## Calculated minimum optical phonon frequency, volume per atom and maximum zone-centre phonon frequency without LO shift of crystals of space group P3m1

We calculated the minimum optical phonon frequency, volume per atom and maximum zone-centre phonon frequency without LO shift of 11 crystals of space group P3m1 using LDA as implemented in SIESTA, and the results are collected in the following table.

| crystal | min. optical phonon at Γ (cm⁻¹) | volume per atom (Å³) | max. phonon at Γ, no LO shift (cm⁻¹) |
|---|---|---|---|
| AlGa3SbP3 | 43.5 | 21.96 | 453.3 |
| GaInSbAs | 34.4 | 28.16 | 227.0 |
| In2PN | 57.5 | 19.93 | 493.3 |
| Zn3CdO4 | 44.0 | 12.43 | 596.8 |
| GaGe2SbTe5 | 30.0 | 27.25 | 178.4 |
| Zn4TeSe2S | 34.9 | 22.73 | 334.5 |
| GaAlSb2 | 42.4 | 28.48 | 324.4 |
| Ca2PI | 65.7 | 30.65 | 267.0 |
| Zn2PBr | 38.8 | 22.28 | 377.7 |
| Ga2CS | 101.3 | 15.62 | 641.7 |
| InBPN | 128.6 | 13.57 | 952.9 |

Across the table, the maximum zone-centre phonon frequency without LO shift generally runs opposite to the volume per atom: where the volume per atom is larger, the maximum zone-centre phonon frequency without LO shift is usually lower. This trend does not hold for every pair, however. Of GaAlSb2 and GaGe2SbTe5, GaAlSb2 has the larger volume per atom (28.48 Å³ against 27.25 Å³), yet its maximum zone-centre phonon frequency without LO shift (324.4 cm⁻¹) is higher than that of GaGe2SbTe5 (178.4 cm⁻¹). For the 4 crystals that contain antimony, the mean volume per atom amounts to 26.46 Å³, whereas the other crystals have a mean of 19.60 Å³. The volume per atom is largest for Ca2PI (30.65 Å³) and smallest for Zn3CdO4 (12.43 Å³). Compared with measurement, LDA usually gives slightly smaller volumes and thus slightly too high densities.